### Calculated lattice parameter c, elastic constant C33 and maximum zone-centre phonon frequency without LO shift of crystals of space group P-4m2 that contain lead

The table brings together 11 crystals of space group P-4m2 that contain lead and their lattice parameter c, elastic constant C33 and maximum zone-centre phonon frequency without LO shift, every figure the result of a calculation with PBEsol, run in VASP 6.6.1.

| crystal | c (Å) | C33 (GPa) | max. phonon at Γ, no LO shift (cm⁻¹) |
|---|---|---|---|
| GePbC2 | 4.9664 | 222.87 | 632 |
| LiAgPbN2 | 5.0212 | 108.76 | 458 |
| Si3Pb | 5.8548 | 105.25 | 441 |
| ZnPbP2 | 5.6481 | 90.47 | 313 |
| SiGe2Pb | 6.0109 | 85.29 | 348 |
| Ge3Pb | 6.0738 | 78.51 | 240 |
| CdPbP2 | 5.9451 | 75.53 | 291 |
| Ge2SnPb | 6.2274 | 68.44 | 211 |
| SiSn2Pb | 6.4556 | 65.56 | 301 |
| GeSn2Pb | 6.4776 | 59.78 | 200 |
| GeSnPb2 | 6.5386 | 51.77 | 173 |

The elastic constant C33 spans the range from 51.77 GPa for GeSnPb2 to 222.87 GPa for GePbC2. On the whole, crystals with a larger lattice parameter c have a lower elastic constant C33, though the rule is not strict. One pair that breaks the pattern is Si3Pb and ZnPbP2. Although Si3Pb has a larger lattice parameter c (5.8548 Å, compared with 5.6481 Å for ZnPbP2), its elastic constant C33 is higher (105.25 GPa, compared with 90.47 GPa). Those 4 crystals that contain tin come out at 61.39 GPa for the mean elastic constant C33, and the remaining crystals at 109.53 GPa. Although GePbC2 and LiAgPbN2 barely differ in lattice parameter c (4.9664 Å and 5.0212 Å), their elastic constant C33 is clearly different (222.87 GPa and 108.76 GPa).